The table lists the density of states near the Fermi level and maximum atomic spin moment of 15 point defects in crystals that contain cobalt, as calculated with PBE in GPAW.

| crystal | crystal structure | defect | DOS within 0.4 eV of the Fermi level (states/eV per atom) | max. spin moment of an atom (μB) |
|---|---|---|---|---|
| TiCrCo4 | F-43m | Ti-on-Co antisite, cell of 24 atoms | 1.4 | 2.40 |
| TaCo2 | cubic Laves | Zn-doped, cell of 24 atoms | 1.4 | 0.20 |
| ScTiCo4 | F-43m | Hf-doped, cell of 24 atoms | 1.3 | 0.94 |
| Co3Ir | P6_3/mmc | Cu-doped, cell of 24 atoms | 1.2 | 1.65 |
| Co3Rh2Ru | P3m1 | 8.33% Ni | 1.2 | 1.82 |
| Co | fcc | 6.25% Ni | 1.1 | 1.73 |
| AlCoCu | half-Heusler | Pb-doped, cell of 24 atoms | 1.1 | 0.84 |
| Co2Ag | CdI2 type | 25% Au | 1.0 | 1.83 |
| FeCoB | Fmmm | 8.33% C | 0.9 | 1.99 |
| AlCoIr2 | P-3m1 | Fe-doped, cell of 32 atoms | 0.8 | 2.82 |
| FeCo | C2/m | Co vacancy (14-fold site), cell of 23 atoms | 0.8 | 2.69 |
| LaCo2Ge2 | I4/mmm | 25% Bi | 0.8 | 0.80 |
| Fe2CoPt | Pmm2 | Ni-doped, cell of 24 atoms | 0.7 | 2.83 |
| Al6Co3AgRu2 | P-3m1 | 16.7% Cd | 0.6 | 0.72 |
| CoSe2 | Pa-3 | 6.25% Cl | 0.6 | 0.92 |

In the present data, the density of states near the Fermi level and the maximum atomic spin moment are not related in any evident way. For the 3 crystals that contain iron, the mean density of states near the Fermi level amounts to 0.8 states/eV per atom. For all others it is 1.0 states/eV per atom.